Crystals of space group Cm: minimum optical phonon frequency and shear modulus

The table lists minimum optical phonon frequency and shear modulus for 18 crystals of space group Cm, calculated with MACE-MPA-0+D3(BJ) in MACE. Unlike the other columns, mean atomic mass follows directly from the formula.

| crystal | mean atomic mass (u) | min. optical phonon at Γ (cm⁻¹) | shear modulus (GPa) |
|---|---|---|---|
| Zn5Te3Se2 | 86.76 | 44.92 | 21.9 |
| Si7SnC8 | 25.71 | 128.44 | 142.9 |
| Ga5AsP4 | 54.74 | 76.56 | 41.5 |
| Zr2Se3S | 75.24 | 47.91 | 24.4 |
| Bi4TeSe4O | 129.54 | 27.40 | 12.3 |
| W3Se2S4 | 93.08 | 82.30 | 41.6 |
| W4MoS10 | 76.79 | 51.60 | 39.2 |
| Mo3Se2S4 | 63.78 | 109.93 | 48.1 |
| ZrHf2Se4S2 | 92.02 | 50.26 | 25.9 |
| ZrSn2Se3S3 | 73.53 | 47.69 | 18.2 |
| LuAl2InO6 | 43.97 | 66.90 | 67.2 |
| Mo3Te2S4 | 74.59 | 95.65 | 38.3 |
| AlIn7N8 | 58.92 | 82.89 | 56.3 |
| Mo4SeS7 | 57.27 | 25.11 | 43.8 |
| In2SiGeO7 | 40.21 | 96.71 | 51.5 |
| BiSb3Te4Se2 | 124.26 | 44.87 | 17.8 |
| Bi2I3Br3 | 129.80 | 32.32 | 4.5 |
| TaNb2P3 | 76.61 | 100.42 | 130.5 |

As a rule, the entries with higher shear moduli also show higher minimum optical phonon frequencies. The trend breaks for Mo4SeS7 and Zr2Se3S. Although the shear modulus of Mo4SeS7 is higher, at 43.8 GPa against 24.4 GPa, its minimum optical phonon frequency of 25.11 cm⁻¹ is lower than the 47.91 cm⁻¹ of Zr2Se3S. Likewise, LuAl2InO6 has a higher shear modulus than Mo3Te2S4, with 67.2 GPa against 38.3 GPa, but a lower minimum optical phonon frequency, with 66.90 cm⁻¹ against 95.65 cm⁻¹. 3 entries contain bismuth. Their minimum optical phonon frequency averages 34.86 cm⁻¹, compared with 73.82 cm⁻¹ for the others. The minimum optical phonon frequency ranges from 25.11 cm⁻¹ for Mo4SeS7 to 128.44 cm⁻¹ for Si7SnC8.